# Ionisation energy and surface energy across films that contain magnesium

This brief covers 9 films that contain magnesium. The ionisation energy and surface energy in the table come from my PBEsol calculations in VASP.

```
crystal           crystal structure   film  ionisation energy (eV)  surface energy (J/m²)
MgZn5O6(10-10)                 P31m  9.7 Å                   6.286                    1.1
MgScSe2I(100)                 I-4m2  4.3 Å                   5.189                    0.2
Mg2Pt3O8(0001)                 R-3m  9.7 Å                   7.063                    0.7
MgHg4S5(100)                  I-4m2  8.3 Å                   5.681                    0.3
MgZn2SeS2(11-20)               P3m1  3.9 Å                   6.115                    0.4
Mg2PCl(11-20)                 P-6m2  9.0 Å                   5.029                    0.2
MgZn2S3(100)                  I-4m2  7.7 Å                   6.220                    0.5
MgCd4Se5(100)                 I-4m2  4.3 Å                   5.815                    0.3
MgZn4S5(100)                    I-4  4.3 Å                   6.359                    0.8
```

Crystals with a higher ionisation energy mostly have a higher surface energy as well, though not in every case. I note an exception in Mg2Pt3O8(0001) and MgZn5O6(10-10). The ionisation energy is 7.063 eV for Mg2Pt3O8(0001) and 6.286 eV for MgZn5O6(10-10), and the surface energy is 0.7 J/m² and 1.1 J/m², so the surface energy of Mg2Pt3O8(0001) is lower. The crystals that contain zinc, 4 in number, average 0.7 J/m² in surface energy, while the rest average 0.3 J/m². The ionisation energy hardly differs between MgZn5O6(10-10) (6.286 eV) and MgZn2S3(100) (6.220 eV), while the surface energy does, at 1.1 J/m² against 0.5 J/m².